**Minimum direct gaps of crystals that contain titanium**

We calculated the minimum direct gaps of 10 crystals that contain titanium. The method was LDA. The calculations ran in GPAW. These calculations start from structures relaxed with r2SCAN. Unlike the other values, the mean atomic mass is fixed by the formula.

```
crystal,minimum direct gap (eV),mean atomic mass (u)
PbTiO3 (Imma),1.509,61
Hf2TiO6 (Immm),1.597,56
Lu4Ti3O12 (R-3),2.649,54
Sr2TiSnO6 (Pmm2),2.690,44
Ti2GeSnO8 (P3),3.518,35
TiZnO3 (R-3),3.047,32
KScTi2O6 (Amm2),2.931,28
TiO2 (Pbcn),2.617,27
TiO2 (rutile),1.792,27
TiSiC2 (P6_3mc),0.971,25
```

The minimum direct gap ranges from 0.971 eV for TiSiC2 to 3.518 eV for Ti2GeSnO8. Sort the crystals by mean atomic mass. The minimum direct gap then follows no clear trend.

These calculations do not settle whether each crystal can be made. Several may exist only on paper.